## A table of distance to the site's neighbours, change in volume per atom and substitution energy for molybdenum-doped crystals

Using MACE-MPA-0 in MACE, we obtained the distance to the site's neighbours, change in volume per atom and substitution energy of 11 molybdenum-doped crystals. The table shows them.

```
crystal    crystal structure                      defect  mean distance to neighbours (Å)  change in volume (%)  substitution energy (eV)
VB2                   P6/mmm  Mo-doped, cell of 24 atoms                           2.3382                   1.4                     1.331
LaOs4As12               Im-3  Mo-doped, cell of 34 atoms                           2.5175                   1.0                     1.079
VCoSb           half-Heusler  Mo-doped, cell of 24 atoms                           2.5010                   0.3                     0.891
Co3W                P6_3/mmc  Mo-doped, cell of 24 atoms                           2.5507                   0.0                     0.157
TaNbC2                  R-3m  Mo-doped, cell of 28 atoms                           2.2479                  -0.5                     1.129
TaC                NiAs type  Mo-doped, cell of 36 atoms                           2.2740                  -0.5                     0.404
NbNi3                   Pmmn  Mo-doped, cell of 32 atoms                           2.5840                  -0.6                     0.823
HfNbCN                   R3m  Mo-doped, cell of 28 atoms                           2.2581                  -0.8                     2.487
Nb2Ni                 I4/mcm  Mo-doped, cell of 24 atoms                           2.9970                  -0.8                     0.346
HfAl3                 I4/mmm  Mo-doped, cell of 40 atoms                           2.8310                  -1.1                     0.915
ZrHfTi2N4               Pmmm  Mo-doped, cell of 32 atoms                           2.2164                  -1.3                     2.393
```

The substitution energy ranges from 0.157 eV for Mo-doped Co3W to 2.487 eV for Mo-doped HfNbCN. In most cases, a larger distance to the site's neighbours goes with a lower substitution energy. An exception is Mo-doped LaOs4As12. Its distance to the site's neighbours of 2.5175 Å is larger than the 2.2740 Å of Mo-doped TaC. Its substitution energy of 1.079 eV is higher than the 0.404 eV of Mo-doped TaC. The mean substitution energy is 1.932 eV among the 3 crystals that contain hafnium and 0.770 eV among the remaining ones.

The energies are for neutral defects. Atoms are taken from or given to the pure elements.